Outward shift of the neighbours, defect formation energy and maximum shift of a host atom of nitrogen vacancies

The 16 nitrogen vacancies in the table below were treated with PET-OMat-S in UPET 0.3.1, and their calculated outward shift of the neighbours, defect formation energy and maximum shift of a host atom are listed.

| crystal | crystal structure | defect | mean outward shift of neighbours (Å) | defect formation energy (eV) | max. shift of a host atom (Å) |
|---|---|---|---|---|---|
| Ti2Mo2CN | I-4m2 | N vacancy, cell of 29 atoms | -0.004 | 3.1 | 0.099 |
| Hf3TiN4 | C2/m | N vacancy (site 4 of 5), cell of 47 atoms | 0.020 | 3.4 | 0.047 |
| Sc3In2N5 | R-3m | N vacancy (next to 6 In), cell of 29 atoms | -0.004 | 1.2 | 0.023 |
| Zr2TaC2N | I4/mmm | N vacancy, cell of 29 atoms | 0.081 | 2.1 | 0.141 |
| MgSiN2 | Pna2_1 | N vacancy (site 2 of 2), cell of 31 atoms | -0.018 | 4.4 | 0.057 |
| Si3Ge3N8 | P31c | N vacancy (next to 1 Ge and 2 Si), cell of 27 atoms | -0.033 | 4.1 | 0.201 |
| HfTiN2 | Pmmn | N vacancy (next to 2 Hf and 4 Ti), cell of 31 atoms | 0.078 | 3.3 | 0.112 |
| Al3Ga2InN6 | Cm | N vacancy (site 3 of 6), cell of 23 atoms | -0.019 | 3.6 | 0.155 |
| Al3In5N8 | Cm | N vacancy (site 6 of 8), cell of 31 atoms | 0.030 | 2.5 | 0.275 |
| Ga3In2N5 | R3m | N vacancy (site 2 of 5), cell of 29 atoms | -0.003 | 2.2 | 0.227 |
| Ti4NbN5 | R-3m | N vacancy (site 1 of 3), cell of 39 atoms | -0.002 | 1.9 | 0.056 |
| TaW2MoN4 | P3m1 | N vacancy (next to 3 Mo and 1 W), cell of 31 atoms | -0.175 | 1.4 | 0.209 |
| Hf2TaNbN4 | P3m1 | N vacancy (next to 3 Hf and 3 Ta), cell of 31 atoms | -0.004 | 2.9 | 0.034 |
| Ge3N4 | P6_3/m | N vacancy (site 2 of 2), cell of 27 atoms | -0.061 | 2.2 | 0.068 |
| ScGaN2 | P3m1 | N vacancy (next to 3 Ga and 1 Sc), cell of 35 atoms | -0.001 | 2.5 | 0.087 |
| ScAlN2 | Cmmm | N vacancy (next to 2 Al and 4 Sc), +1.6% biaxial strain in the (110) plane, cell of 31 atoms | 0.038 | 3.5 | 0.083 |

The maximum shift of a host atom gives no useful indication of the defect formation energy for the crystals listed here.